## Point defects in crystals that contain silicon, calculated distance to the site's neighbours, maximum gap near the Fermi level and change in volume per atom

The table lists distance to the site's neighbours, maximum gap near the Fermi level and change in volume per atom for 9 point defects in crystals that contain silicon, calculated with HSE06 in the unnamed code.

| crystal | crystal structure | defect | mean distance to neighbours (Å) | max. gap near the Fermi level (eV) | change in volume (%) |
|---|---|---|---|---|---|
| SiB3 | Imma | S-doped, cell of 32 atoms | 1.91 | 1.3 | 0.838 |
| CdSiP2 | I-42d | Mo-doped, cell of 40 atoms | 2.37 | 1.3 | -1.000 |
| Ca2SiO4 | I4/mmm | 5% Se | 2.32 | 5.2 | 8.681 |
| SiC | P3m1 | Te-doped, cell of 40 atoms | 2.11 | 1.9 | 2.632 |
| Si2N2O | Cmc2_1 | Cd-doped, cell of 40 atoms | 2.12 | 4.3 | 2.755 |
| SiO2 | rutile | 12.5% Se | 1.95 | 4.3 | 5.826 |
| MgSiO3 | Pnma | S-doped, cell of 40 atoms | 2.19 | 6.0 | 4.481 |
| ZnAg2SiO4 | Pc | S-doped, cell of 32 atoms | 2.15 | 1.7 | 3.151 |
| Si3N4 | P6_3/m | 4.17% Nb | 1.97 | 2.0 | 1.760 |

For the 5 crystals that contain oxygen, the maximum gap near the Fermi level averages 4.3 eV. The remaining crystals average 1.6 eV. Maximum gap near the Fermi level and change in volume per atom tend to rise together. The trend does not hold for Si3N4 with 4.17% Nb and S-doped ZnAg2SiO4. Si3N4 with 4.17% Nb has the larger maximum gap near the Fermi level, 2.0 eV against 1.7 eV, but its change in volume per atom is smaller, 1.760 % against 3.151 %.